For 9 crystals of space group Pm-3m I give here the mean nearest-neighbour distance and band gap. The values come from my own calculations with r2SCAN+D3(BJ)-ATM, run in the unnamed plane-wave code. I did not calculate the mean atomic mass: it follows from the formula alone.

| crystal | mean nearest-neighbour distance (Å) | mean atomic mass (u) | band gap (eV) |
|---|---|---|---|
| Mg4Se3S | 2.69 | 45.8 | 2.63 |
| Li4Cl3F | 2.44 | 19.1 | 6.62 |
| NaLi3H4 | 2.12 | 6.0 | 4.10 |
| La4SeS3 | 2.96 | 91.3 | 0.00 |
| Zr3TaC4 | 2.32 | 62.8 | 0.00 |
| Na3LiH4 | 2.30 | 10.0 | 4.15 |
| ZrTa3C4 | 2.25 | 85.3 | 0.00 |
| La4Se3S | 3.02 | 103.1 | 0.00 |
| Li4ClF3 | 2.18 | 15.0 | 8.58 |

Of the crystals listed, La4Se3S has the largest mean nearest-neighbour distance, 3.02 Å, and NaLi3H4 the smallest, 2.12 Å. I see a general tendency for the mean atomic mass to be higher in crystals whose mean nearest-neighbour distance is larger. Compare Li4Cl3F and ZrTa3C4. Although the mean nearest-neighbour distance of Li4Cl3F (2.44 Å) is larger than that of ZrTa3C4 (2.25 Å), the mean atomic mass of Li4Cl3F (19.1 u) is lower than that of ZrTa3C4 (85.3 u). Compare Zr3TaC4 and Na3LiH4: similar mean nearest-neighbour distance, 2.32 Å and 2.30 Å, but distinctly different mean atomic mass, 62.8 u and 10.0 u.